**Comparing formation energy and volume per atom across crystals of the CsCl type**

Here we have calculated the formation energy and volume per atom for 10 crystals of the CsCl type, using MACE-MPA-0 as the method and MACE as the program, and collected the results in a table.

```
crystal  formation energy (eV/atom)  volume per atom (Å³)
RuSi                         −0.638                12.615
TiFe                         −0.407                12.907
AlFe                         −0.324                11.667
TaRu                         −0.281                15.895
MnIr                         −0.207                14.078
CuAu                         −0.040                15.124
TiIn                         −0.023                19.456
TiCd                          0.093                18.940
MnCd                          0.271                17.630
AgMo                          0.963                17.096
```

Reading down the column, we find that the volume per atom is largest for TiIn, at 19.456 Å³, and smallest for AlFe, at 11.667 Å³. The formation energy and the volume per atom generally go up together here: where the formation energy is higher, the volume per atom is usually larger too. The comparison of AgMo with TiIn goes against the trend. Although AgMo has the higher formation energy of the two, 0.963 eV/atom rather than −0.023 eV/atom, its volume per atom is smaller: 17.096 Å³ against 19.456 Å³.